The table lists the minimum direct gaps of 13 crystals that contain copper, calculated with revPBE in FLEUR. The geometries used here were relaxed with PBE in a separate step. The column for mean atomic mass is taken from the formula of each crystal rather than calculated.

```
crystal	structure	mean atomic mass (u)	minimum direct gap (eV)
AlCuO2	R-3m	30.63	2.621
AlInCu2O4	P-3m1	41.61	1.253
ScInCu2O4	P-3m1	43.86	1.010
Cu2O	Pn-3m	47.70	0.465
CuCl	zinc blende	49.50	0.624
CuCl	wurtzite	49.50	0.660
InCuO2	P6_3/mmc	52.59	0.625
Cu3TeS3Cl	R3m	56.23	0.952
SrLuCuS3	Cmcm	70.39	1.546
CuBr	wurtzite	71.72	0.559
SrCuBiS3	Cmcm	76.05	1.571
CuBiSeO	P4/nmm	91.87	0.359
CuI	wurtzite	95.22	1.235
```

The mean atomic mass varies without a clear pattern when the crystals are ordered by minimum direct gap. The series CuCl (wurtzite) 0.660 eV, CuBr 0.559 eV, CuI 1.235 eV shows no steady trend in the minimum direct gap down the group. The minimum direct gap is largest for AlCuO2 and smallest for CuBiSeO, with values of 2.621 eV and 0.359 eV.